Calculations with r2SCAN in VASP were carried out for 11 point defects in crystals that contain hafnium. The table gives the resulting change in volume per atom and maximum gap near the Fermi level.

```
crystal        crystal structure                      defect  change in volume (%)  max. gap near the Fermi level (eV)
Hf3N4                      I-43d  La-doped, cell of 28 atoms                 4.495                               1.346
HfZn2SnO6                     R3  In-doped, cell of 40 atoms                 2.374                               3.032
HfTi3O8                     C222  Cl-doped, cell of 36 atoms                 2.285                               2.736
Ba4Zr2HfTiO12               I4mm                     8.33% N                 1.823                               1.413
BaHf2SnO6                   Pmm2                     8.33% F                 1.488                               3.316
HfSn3O8                     Cmmm  Sb-doped, cell of 24 atoms                 1.290                               1.921
Hf2Si3C5                    P3m1   Y-doped, cell of 40 atoms                 1.056                               1.176
ZrHfTi2O8                     Cm                    16.7% Pd                 0.561                               1.930
HfO2                        Pbca                    12.5% Zr                 0.471                               4.442
ZrHfGe2O8                   P422  Nb-doped, cell of 48 atoms                −0.471                               2.509
ZrHf3Se8                   P-4m2                    6.25% Cl                −1.440                               0.381
```

The maximum gap near the Fermi level ranges from 0.381 eV for ZrHf3Se8 with 6.25% Cl to 4.442 eV for HfO2 with 12.5% Zr. The maximum gap near the Fermi level and the change in volume per atom do not appear to be related in any clear way here. The mean maximum gap near the Fermi level is 2.662 eV among the 8 crystals that contain oxygen and 0.968 eV among those that do not.